The following table holds minimum direct gaps of 20 crystals that contain oxygen, as computed with PBEsol in Quantum ESPRESSO 7.5. Before these calculations, another method, PBE, relaxes the crystal structures. Mean atomic mass needs no calculation. The formula fixes it.

| crystal | minimum direct gap (eV) | mean atomic mass (u) |
|---|---|---|
| Bi3SbO7 (P-1) | 2.3 | 78.2 |
| La2SeO2 (P-3m1) | 2.4 | 77.8 |
| ZrHf3O8 (P-4m2) | 4.3 | 62.9 |
| RbLaZrHfO6 (Cm) | 3.5 | 59.0 |
| Sr2CaHf2O7 (I4mm) | 3.9 | 57.0 |
| ZrHfO4 (P4/mmm) | 3.3 | 55.6 |
| BaTi2PbO6 (Imm2) | 2.5 | 53.6 |
| Li2IrReO6 (R-3) | 0.5 | 48.8 |
| HfSiO4 (I4_1/a) | 5.0 | 45.1 |
| ZrSiSn2O8 (C2/m) | 2.1 | 40.4 |
| AlInO3 (C2/m) | 2.3 | 38.0 |
| AlGaCu2O4 (P-3m1) | 1.9 | 36.0 |
| ScNbO4 (P-4m2) | 2.1 | 33.6 |
| SrCaTi2O6 (P4/mmm) | 1.9 | 31.9 |
| MgZnO2 (Pmn2_1) | 1.7 | 30.4 |
| TiSi2GeN4O2 (P1) | 2.6 | 26.5 |
| SiO2 (C2) | 5.7 | 20.0 |
| SiO2 (I4_1/amd) | 6.4 | 20.0 |
| CaBe3O4 (Amm2) | 3.7 | 16.4 |
| LiNO2 (Imm2) | 2.3 | 13.2 |

Comparing the minimum direct gap with the mean atomic mass across the table reveals no clear pattern. The minimum direct gap spans from 0.5 eV for Li2IrReO6 to 6.4 eV for SiO2 (I4_1/amd).